Calculated formation energy, Poisson's ratio and mean nearest-neighbour distance of crystals of two elements

The table lists formation energy, Poisson's ratio and mean nearest-neighbour distance for 18 crystals of two elements, calculated with optB86b-vdW in VASP.

\begin{tabular}{lrrrr}
\hline
crystal & structure & formation energy (eV/atom) & Poisson's ratio & mean nearest-neighbour distance (Å) \\
\hline
SnSb & rock salt & -0.0359 & 0.29 & 3.0763 \\
PtSn2 & fluorite & -0.4690 & 0.39 & 2.8181 \\
Co2P & antifluorite & -0.5875 & 0.29 & 2.2221 \\
AlRh7 & Fm-3m & -0.2640 & 0.27 & 2.6859 \\
WTe2 & P6\_3/mmc & -0.0541 & 0.18 & 2.7358 \\
CuIr & P4/mmm & 0.2732 & 0.36 & 2.6523 \\
ThBi & NiAs type & -0.5139 & 0.34 & 3.2598 \\
InN & zinc blende & -0.0250 & 0.33 & 2.1740 \\
GaAs & zinc blende & -0.3154 & 0.24 & 2.4706 \\
HfGe & rock salt & -0.6167 & 0.31 & 2.7086 \\
NbIr & P4/mmm & -0.5558 & 0.32 & 2.8004 \\
NiSi2 & fluorite & -0.3362 & 0.35 & 2.3509 \\
AlAs & zinc blende & -0.4921 & 0.27 & 2.4721 \\
ThBi & CsCl type & -0.5954 & 0.33 & 3.3901 \\
TaGe & rock salt & 0.1150 & 0.33 & 2.6239 \\
AlPt7 & Fm-3m & -0.3358 & 0.37 & 2.7783 \\
AlIr7 & Fm-3m & -0.2225 & 0.25 & 2.7228 \\
Ga2Pt & antifluorite & -0.5520 & 0.42 & 2.5824 \\
\hline
\end{tabular}

Across the table, the Poisson's ratio ranges from 0.18 for WTe2 to 0.42 for Ga2Pt. Sorting the entries by formation energy does not bring the Poisson's ratio into any clear order.